Below are the basal-plane product of resistivity and mean free path, density, density of states near the Fermi level and basal-plane Drude plasma energy of 9 crystals of two elements, all calculated in VASP 6.6.1 at the PBE+D3(BJ) level.

| crystal | basal-plane product of resistivity and mean free path (×10⁻¹⁶ Ω m²) | density (g/cm³) | DOS within 0.2 eV of the Fermi level (states/eV per atom) | basal-plane Drude plasma energy (eV) |
|---|---|---|---|---|
| CaSi2 (R-3m) | 47.5 | 2.460 | 0.234 | 2.01 |
| NbS2 (CdI2 type) | 10.2 | 4.771 | 0.543 | 5.21 |
| NiS (P4/nmm) | 5.9 | 4.842 | 1.055 | 5.74 |
| CoS (P4/nmm) | 7.8 | 5.035 | 0.818 | 4.89 |
| LaI2 (I4/mmm) | 26.0 | 6.259 | 0.403 | 2.95 |
| MoCl (R-3m) | 9.8 | 6.413 | 1.018 | 3.72 |
| SbI2 (I4/mmm) | 15.5 | 6.447 | 0.529 | 4.41 |
| TaS2 (CdI2 type) | 9.7 | 7.317 | 0.473 | 5.67 |
| TaO2 (R-3m) | 6.8 | 9.480 | 0.711 | 5.38 |

The density of states near the Fermi level ranges from 0.234 states/eV per atom for CaSi2 to 1.055 states/eV per atom for NiS. The density of states near the Fermi level mostly falls as the basal-plane product of resistivity and mean free path rises: a larger basal-plane product of resistivity and mean free path tends to come with a lower density of states near the Fermi level. The trend fails for NbS2 against TaS2. With the larger basal-plane product of resistivity and mean free path (10.2 ×10⁻¹⁶ Ω m² against 9.7 ×10⁻¹⁶ Ω m²), NbS2 has the higher density of states near the Fermi level (0.543 states/eV per atom against 0.473 states/eV per atom). MoCl and TaS2 have nearly the same basal-plane product of resistivity and mean free path (9.8 ×10⁻¹⁶ Ω m², 9.7 ×10⁻¹⁶ Ω m²) but clearly different densities of states near the Fermi level (1.018 states/eV per atom, 0.473 states/eV per atom).